Computed mean nearest-neighbour distance, lattice parameter c and density for a set of crystals of space group P4bm

For 6 crystals of space group P4bm, the mean nearest-neighbour distance, lattice parameter c and density were calculated with PET-MAD-S 1.6, using UPET. The table collects the results. The column of mean atomic masses is derived from the formulas rather than computed.

| crystal | mean nearest-neighbour distance (Å) | mean atomic mass (u) | c (Å) | density (g/cm³) |
|---|---|---|---|---|
| Sc3Si6N11 | 1.779 | 22.9 | 4.8120 | 3.351 |
| Ba2TiSi2O8 | 1.787 | 39.0 | 5.2453 | 4.403 |
| In3Si6N11 | 1.797 | 33.4 | 4.8617 | 4.796 |
| Y3Si6N11 | 1.811 | 29.5 | 4.8411 | 4.130 |
| Ba2ZrSi2O8 | 1.820 | 42.3 | 5.1751 | 4.587 |
| Na3V6N11 | 1.905 | 26.4 | 5.0936 | 3.094 |

Crystals with a higher mean atomic mass mostly have a higher density as well. Ba2TiSi2O8 and In3Si6N11 go against the tendency. With 39.0 u against 33.4 u, the mean atomic mass of Ba2TiSi2O8 is higher, while its density, 4.403 g/cm³, is lower than that of In3Si6N11, 4.796 g/cm³. Although Ba2TiSi2O8 has the heavier atoms, it is the less dense of the two. Its atoms take up more room, 14.698 Å³ against 11.548 Å³ for In3Si6N11, and that is the reason.